In the table, 11 elemental crystals are listed together with their density and volume per atom, obtained from r2SCAN calculations performed in the unnamed plane-wave code.

<table>
<tr><th>crystal</th><th>density (g/cm³)</th><th>volume per atom (Å³)</th></tr>
<tr><td>Au (fcc)</td><td>18.6</td><td>17.5</td></tr>
<tr><td>Ag (hcp)</td><td>10.3</td><td>17.3</td></tr>
<tr><td>Fe (I4/mmm)</td><td>7.8</td><td>11.9</td></tr>
<tr><td>Sb (bcc)</td><td>7.5</td><td>27.0</td></tr>
<tr><td>Ge (Cmcm)</td><td>6.5</td><td>18.6</td></tr>
<tr><td>Te (P2_12_12)</td><td>6.2</td><td>34.1</td></tr>
<tr><td>Rb (P6/mmm)</td><td>1.6</td><td>91.4</td></tr>
<tr><td>N (P4_2/mnm)</td><td>1.0</td><td>23.0</td></tr>
<tr><td>Na (bcc)</td><td>1.0</td><td>37.6</td></tr>
<tr><td>K (I4/mmm)</td><td>0.9</td><td>75.6</td></tr>
<tr><td>K (P6_3/mmc)</td><td>0.8</td><td>76.4</td></tr>
</table>

The lowest density was calculated for K (P6_3/mmc), 0.8 g/cm³, whereas Au reaches the highest density in the set, 18.6 g/cm³. In general, the volume per atom is smaller where the density is higher. This does not hold for Au compared with Fe. With a higher density, 18.6 g/cm³ versus 7.8 g/cm³, Au nonetheless has a larger volume per atom, 17.5 Å³ versus 11.9 Å³. Because the atoms of Au are heavier on average (197 u against 56 u for Fe), Au is the denser crystal, its larger volume per atom notwithstanding. A further exception is found for Te and N: Te has the higher density (6.2 g/cm³ against 1.0 g/cm³), yet its volume per atom is larger than that of N (34.1 Å³ against 23.0 Å³). Although Te has the larger volume per atom, it is the denser of the two, because its atoms are heavier on average: 128 u against 14 u for N.